### The formation energy and effective hole mass of crystals that contain tin compared

Here we look at 11 crystals that contain tin. Their formation energy and effective hole mass, given in the table, come from calculations with PBE+D3(BJ) carried out in GPAW 26.7.0.

```
crystal,formation energy (eV/atom),hole mass (mₑ)
SnPbS4 (P3m1),-0.330,0.8
GeSn3Se4S4 (P3m1),-0.388,0.8
GeSnS4 (P2/m),-0.443,1.0
GeSn3S8 (P2/m),-0.496,0.9
Pt2SnS6 (P-31m),-0.501,0.7
Sn3SeS5 (P3m1),-0.519,0.6
Sn4SeS7 (P3m1),-0.528,0.5
HfSn2S6 (R-3),-0.867,0.5
Zr2PtSnS8 (C2/m),-1.011,0.5
SnSb2O6 (R3),-1.270,2.5
MgSn5O6 (P4mm),-1.489,1.3
```

Of all the crystals in the table, SnPbS4 has the highest formation energy, -0.330 eV/atom, and MgSn5O6 the lowest, -1.489 eV/atom. No clear connection between the formation energy and the effective hole mass can be read from these values. Averaging the formation energy over the 3 crystals that contain germanium gives -0.442 eV/atom, compared with -0.814 eV/atom for the rest.